Calculated mean nearest-neighbour distance and density of crystals of space group P4mm that contain sulfur

The following table gives mean nearest-neighbour distance and density for 11 crystals of space group P4mm that contain sulfur. The values were obtained with SevenNet-l3i5, as implemented in SevenNet 0.13.0. Only the chemical formula is needed for the mean atomic mass, so it is not a result of the calculations.

```
crystal,mean nearest-neighbour distance (Å),mean atomic mass (u),density (g/cm³)
Na2Mg2CS,2.438,23.1,2.1
Sr2Li2SeSF2,2.501,42.3,3.8
MgCu3S4,2.351,42.9,3.9
Ba3ZrTi2S9,2.623,59.2,4.1
BaSnS3,2.627,70.4,4.2
WSO6,1.635,39.0,5.4
VSi2BiS2,2.576,63.4,6.0
TiPbSO2,2.150,63.8,6.2
Sr2Au2SeSF2,2.638,89.8,7.5
LaCeTa2S2,2.776,117.5,8.1
LaCeTa2SeS,2.831,125.3,8.3
```

The highest density belongs to LaCeTa2SeS (8.3 g/cm³). The lowest belongs to Na2Mg2CS (2.1 g/cm³). As a tendency, the mean atomic mass is higher for the crystals with a higher density. WSO6 and MgCu3S4 run against this tendency. The density is 5.4 g/cm³ for WSO6 and 3.9 g/cm³ for MgCu3S4, but the mean atomic mass of WSO6, 39.0 u, is lower than that of MgCu3S4, 42.9 u. Despite heavier atoms, MgCu3S4 is less dense than WSO6. The reason is the larger volume per atom in MgCu3S4: 18.1 Å³, against 12.0 Å³. VSi2BiS2 is also an exception: its density is higher than that of BaSnS3 (6.0 g/cm³ against 4.2 g/cm³), yet its mean atomic mass is lower (63.4 u against 70.4 u). Because its volume per atom of 28.2 Å³ exceeds the 17.7 Å³ of VSi2BiS2, BaSnS3 has the lower density, although its atoms are heavier on average.